Calculations with PBEsol in VASP were carried out for 9 crystals of space group Cm, and the resulting estimated Vickers hardness, longitudinal speed of sound and minimum direct gap are collected in the table.

| crystal | estimated Vickers hardness (GPa) | longitudinal speed of sound (km/s) | minimum direct gap (eV) |
|---|---|---|---|
| B2PN | 30.08 | 12.4 | 1.0 |
| Al4PN3 | 11.63 | 9.2 | 0.3 |
| AlGa2P2N | 9.04 | 6.8 | 0.4 |
| Al2GaP2N | 9.02 | 7.5 | 0.4 |
| Al2InAsP2 | 5.86 | 5.8 | 1.6 |
| Al3Ga3Sb2As3P | 5.75 | 5.1 | 1.0 |
| Al2In3As3P2 | 5.07 | 4.9 | 0.8 |
| AlIn2As2P | 4.90 | 4.8 | 0.6 |
| Al3GaSb3P | 4.88 | 4.9 | 0.4 |

The smallest minimum direct gap is obtained for Al4PN3 (0.3 eV) and the largest minimum direct gap for Al2InAsP2 (1.6 eV). In this set of crystals, longitudinal speed of sound and minimum direct gap do not appear to be related in any clear way. The mean minimum direct gap is 1.0 eV for the 4 crystals that contain arsenic and 0.5 eV for all others in the table.